**Computed band gap on the k-point mesh and maximum atomic spin moment for a set of crystals that contain potassium**

For 15 crystals that contain potassium, the band gap on the k-point mesh and maximum atomic spin moment listed here were obtained from calculations with PBE+U, carried out in VASP. Gaps under 0.1 eV are given as zero.

```
crystal      structure  gap on the k-point mesh (eV)  max. spin moment of an atom (μB)
RbK3V2F12        P-4m2                          2.09                              0.98
KVRe2O8          P-3m1                          0.00                              2.42
K2NiS2O6          R-3m                          3.71                              1.81
K3Cr2Co2O8        Pmmn                          0.00                              2.85
K6TiMn2F18       P-3m1                          3.23                              2.98
K3Fe2F9          P-62c                          3.93                              4.39
K2Fe3Ge5O14        P-1                          1.20                              3.74
K2NaCrF6         Fm-3m                          4.23                              2.90
KCrTlO3           Cmcm                          1.02                              2.04
KNa2NiO3          Cmcm                          1.80                              1.97
KGd2CuSe4         Cmcm                          0.91                              6.87
RbK2Fe2O4         Fdd2                          1.85                              4.19
K2MnSe2O7      P-42_1m                          1.86                              4.58
KNb3Co2O10      P4/mmm                          0.00                              2.74
K3Ni2F7         I4/mmm                          5.77                              1.82
```

Of the crystals listed, 5 contain fluorine. Their mean band gap on the k-point mesh is 3.85 eV, compared with 1.24 eV for the others. No clear relation between the band gap on the k-point mesh and the maximum atomic spin moment can be discerned in this table.